We calculate the work function and surface energy of 17 films with (110) faces that contain platinum with PBE, using CP2K 2026.2, and collect the values in the table below.

```
crystal          crystal structure    film  work function (eV)  surface energy (J/m²)
Pt4Ru(110)                  I4/mmm   3.9 Å               5.652                    2.1
VNiPt(110)                    Imm2  10.8 Å               5.026                    2.1
Pt(110)                        fcc   8.4 Å               5.433                    2.0
NbPt2(110)                    Immm   9.1 Å               4.915                    1.9
TiPtGe(110)           half-Heusler   8.5 Å               4.276                    1.9
CuPt(110)                   P4/mmm   9.8 Å               5.257                    1.8
Al3CoNiPt(110)                P4mm   8.1 Å               5.031                    1.6
NbAl3Pt2(110)               Pmc2_1   7.4 Å               4.693                    1.5
AuPt(110)                   P4/mmm   6.0 Å               5.615                    1.4
ZnNiCuPt(110)                 Pmm2   6.5 Å               4.952                    1.3
PdPtSi(110)           half-Heusler   8.1 Å               5.003                    1.3
Al4CuPt(110)                  Cmme   8.9 Å               4.645                    1.2
Y2ZnPt(110)                 P4/mmm  12.6 Å               3.442                    1.1
AlInPt(110)           half-Heusler  11.0 Å               4.298                    0.9
Li2PtSb(110)                 F-43m   6.7 Å               4.119                    0.7
NiPtSiGe(110)                 P4mm   9.4 Å               4.639                    0.7
BaSrPt2Sb6(110)               Amm2  10.6 Å               3.800                    0.2
```

A larger work function tends to go with a higher surface energy in this table. ZnNiCuPt(110) departs from this tendency: its work function is larger than that of TiPtGe(110) (4.952 eV against 4.276 eV), yet its surface energy is lower (1.3 J/m² against 1.9 J/m²). A close match in work function (4.693 eV for NbAl3Pt2(110), 4.639 eV for NiPtSiGe(110)) comes with a clear difference in surface energy (1.5 J/m² for NbAl3Pt2(110), 0.7 J/m² for NiPtSiGe(110)). Pt4Ru(110) has the largest work function in the table, at 5.652 eV, and Y2ZnPt(110) the smallest, at 3.442 eV.